The density of states near the Fermi level and Fermi velocity given here for 8 crystals of four elements come from optB88-vdW calculations in CP2K 2026.2. All calculations use structures relaxed earlier with r2SCAN.

```
crystal           DOS within 0.2 eV of the Fermi level (states/eV per atom)  mean Fermi velocity (×10⁵ m/s)
ZrNbSiGe (Pmmm)                                                       0.577                            5.29
HfTiCN (P4/mmm)                                                       0.296                            6.64
TiTaCN (R3m)                                                          0.342                            6.47
YNbCS (R3m)                                                           0.277                            3.11
ScNbCS (R3m)                                                          0.308                            3.05
ZnCuAgPt (Pmm2)                                                       0.294                            8.69
LiInAuSn (F-43m)                                                      0.460                            8.64
NbGaCS (R3m)                                                          0.196                            3.84
```

The Fermi velocity and the density of states near the Fermi level show no clear relation in this table. With almost equal Fermi velocity, 8.69 ×10⁵ m/s for ZnCuAgPt and 8.64 ×10⁵ m/s for LiInAuSn, the two differ clearly in density of states near the Fermi level: 0.294 states/eV per atom against 0.460 states/eV per atom. Crystals that contain carbon (5 in the table) average 0.284 states/eV per atom in density of states near the Fermi level, the remaining ones 0.444 states/eV per atom. ZrNbSiGe has the highest density of states near the Fermi level in the table (0.577 states/eV per atom), NbGaCS the lowest density of states near the Fermi level (0.196 states/eV per atom).